This table covers 8 crystals of three elements. The columns give mean nearest-neighbour distance and density, calculated with LDA in SIESTA 5.4.2.

\begin{tabular}{lrr}
\hline
crystal & mean nearest-neighbour distance (Å) & density (g/cm³) \\
\hline
MoAsI (R3m) & 2.615 & 7.777 \\
Mo2SeS3 (P3m1) & 2.414 & 5.755 \\
Ga2BiSb (P-4m2) & 2.667 & 6.585 \\
InBAs2 (R3) & 2.161 & 5.282 \\
SrIn2As2 (P6\_3/mmc) & 2.774 & 5.687 \\
ZrCo6Ge6 (P6/mmm) & 2.419 & 8.949 \\
ZnSn3O4 (R3m) & 2.121 & 6.218 \\
Hf3SnSe8 (P-3m1) & 2.654 & 7.422 \\
\hline
\end{tabular}

The density is highest for ZrCo6Ge6 (8.949 g/cm³) and lowest for InBAs2 (5.282 g/cm³). The density and the mean nearest-neighbour distance show no clear relation in this table.